Listed below are 9 crystals of space group P2/m. Their effective hole masses were calculated in GPAW with GLLB-SC. Structures were relaxed beforehand with PBE+D3(BJ). The mean atomic mass is not a calculated result. It follows from the formula.

<table>
<tr><th>crystal</th><th>hole mass (mₑ)</th><th>mean atomic mass (u)</th></tr>
<tr><td>TiPtS4</td><td>0.49</td><td>61.9</td></tr>
<tr><td>ZrHf2TiS8</td><td>0.64</td><td>62.7</td></tr>
<tr><td>MgZnBr4</td><td>1.22</td><td>68.2</td></tr>
<tr><td>ZrPtS4</td><td>0.53</td><td>69.1</td></tr>
<tr><td>Hf3TiS8</td><td>0.66</td><td>70.0</td></tr>
<tr><td>PtSnS4</td><td>0.53</td><td>73.7</td></tr>
<tr><td>Hf3PtS8</td><td>0.60</td><td>82.3</td></tr>
<tr><td>HfPtS4</td><td>0.57</td><td>83.6</td></tr>
<tr><td>W2SeS3</td><td>0.71</td><td>90.5</td></tr>
</table>

Effective hole mass shows no clear dependence on mean atomic mass among these crystals. Mean effective hole mass: 0.54 mₑ for the 5 crystals that contain platinum, 0.81 mₑ for the rest.